Calculated elastic constant C44, maximum zone-centre phonon frequency without LO shift, volume per atom and Young's modulus of crystals that contain tungsten

The elastic constant C44, maximum zone-centre phonon frequency without LO shift, volume per atom and Young's modulus of 10 crystals that contain tungsten in this table come from SevenNet-0 calculations in SevenNet.

| crystal | C44 (GPa) | max. phonon at Γ, no LO shift (cm⁻¹) | volume per atom (Å³) | Young's modulus (GPa) |
|---|---|---|---|---|
| WSi2 (I4/mmm) | 58.9 | 339 | 13.7 | 176.5 |
| ZrWC2 (P-6m2) | 80.0 | 616 | 11.9 | 253.8 |
| Hf3WC4 (R-3m) | 156.6 | 656 | 12.0 | 308.0 |
| TiTaW2 (P4/mmm) | 31.5 | 201 | 16.5 | 104.2 |
| CoPtW8Si2 (P422) | 65.8 | 439 | 14.9 | 155.5 |
| WSiC2 (P6_3mc) | 35.2 | 786 | 11.6 | 150.4 |
| CoCuW8Si2 (P422) | 73.4 | 466 | 14.5 | 179.2 |
| Ta3Cr2WC6 (P3) | 54.1 | 756 | 11.0 | 103.5 |
| ZrWN2 (P3m1) | 73.7 | 714 | 11.0 | 267.5 |
| WSiC2 (P3m1) | 8.7 | 814 | 11.5 | 92.3 |

Of all crystals here, WSiC2 (P3m1) has the highest maximum zone-centre phonon frequency without LO shift and TiTaW2 the lowest. A smaller volume per atom is mostly found in crystals whose maximum zone-centre phonon frequency without LO shift is higher. Compare WSiC2 (P6_3mc) and ZrWN2: the maximum zone-centre phonon frequency without LO shift is higher for WSiC2 (P6_3mc) (786 cm⁻¹, against 714 cm⁻¹), but the volume per atom is larger (11.6 Å³, against 11.0 Å³).